Screening crystals of two elements by Fermi velocity and density of states near the Fermi level

This screening covered 14 crystals of two elements. Their Fermi velocity and density of states near the Fermi level were computed with r2SCAN+rVV10 in VASP and are collected in the table. All calculations start from structures previously relaxed with r2SCAN.

| crystal | structure | mean Fermi velocity (×10⁵ m/s) | DOS within 0.2 eV of the Fermi level (states/eV per atom) |
|---|---|---|---|
| Si3C | R3m | 6.7 | 0.16 |
| ScH2 | fluorite | 6.0 | 0.22 |
| AcH2 | fluorite | 6.0 | 0.29 |
| MgPt | CsCl type | 7.1 | 0.47 |
| ThN | rock salt | 7.4 | 0.47 |
| PdTe | NiAs type | 6.0 | 0.47 |
| TiAl3 | Cu3Au type | 5.4 | 0.55 |
| TiH2 | fluorite | 2.0 | 0.55 |
| NbW | Cmme | 6.1 | 0.66 |
| FeSi2 | fluorite | 4.3 | 0.84 |
| TiAl | P4/nmm | 2.6 | 0.91 |
| CoNi2 | CdI2 type | 3.6 | 1.01 |
| Ru3W | R-3m | 3.3 | 1.42 |
| TiMo | CsCl type | 4.3 | 1.72 |

Sorting the table by density of states near the Fermi level shows the Fermi velocity mostly decreasing as the density of states near the Fermi level increases. Compare TiMo and TiH2. The density of states near the Fermi level of TiMo (1.72 states/eV per atom) is higher than that of TiH2 (0.55 states/eV per atom), but the Fermi velocity of TiMo (4.3 ×10⁵ m/s) is higher than that of TiH2 (2.0 ×10⁵ m/s). The same kind of exception appears for MgPt and ScH2. With 0.47 states/eV per atom, MgPt has a higher density of states near the Fermi level than ScH2, which has 0.22 states/eV per atom. Even so, the Fermi velocity of MgPt (7.1 ×10⁵ m/s) is higher than that of ScH2 (6.0 ×10⁵ m/s). At the two ends of the Fermi velocity range stand ThN, at the top with 7.4 ×10⁵ m/s, and TiH2, at the bottom with 2.0 ×10⁵ m/s. Averaged over the 4 crystals that contain titanium, the Fermi velocity is 3.6 ×10⁵ m/s. For the remaining crystals the mean is 5.7 ×10⁵ m/s.